### Crystals of four elements and their minimum direct gaps

Below are 15 crystals of four elements. The columns give their minimum direct gaps. These values come from LDA calculations in SIESTA. The crystal structures were relaxed beforehand with PBEsol. The column for mean atomic mass needs no calculation. It follows directly from the formula.

| crystal | structure | minimum direct gap (eV) | mean atomic mass (u) |
|---|---|---|---|
| AlGaIn2S6 | P-6m2 | 0.226 | 51.87 |
| CaZrMoO6 | P312 | 2.782 | 35.92 |
| SrAl2SnO6 | R32 | 0.687 | 35.63 |
| GaB2PN2 | P3m1 | 0.952 | 25.06 |
| Sr2YNbO6 | P4/mmm | 0.197 | 45.30 |
| SrZrAl2O6 | P4/mmm | 2.304 | 32.88 |
| ScAl2InN4 | P4mm | 0.657 | 33.72 |
| Hf4Hg3SnO12 | Im-3 | 2.835 | 81.32 |
| Zn2SiGeN4 | Pc | 2.995 | 35.94 |
| ScIn6BN8 | P-42m | 0.920 | 53.55 |
| SrCaTi2O6 | I-42m | 2.170 | 31.94 |
| CaLi2SiO4 | I-42m | 5.896 | 18.25 |
| Ti2GePbO6 | P4/mmm | 1.813 | 47.16 |
| Sr2TiSnO6 | P4/mmm | 2.993 | 43.78 |
| AlInAsP | R3m | 0.809 | 61.92 |

No clear link between the mean atomic mass and the minimum direct gap appears in this table. The mean atomic mass hardly differs between SrAl2SnO6 and Zn2SiGeN4. It is 35.63 u and 35.94 u. The minimum direct gap is clearly different, at 0.687 eV and 2.995 eV. Among the crystals here, 3 contain calcium. For these, the minimum direct gap averages 3.616 eV. For all others it averages 1.449 eV.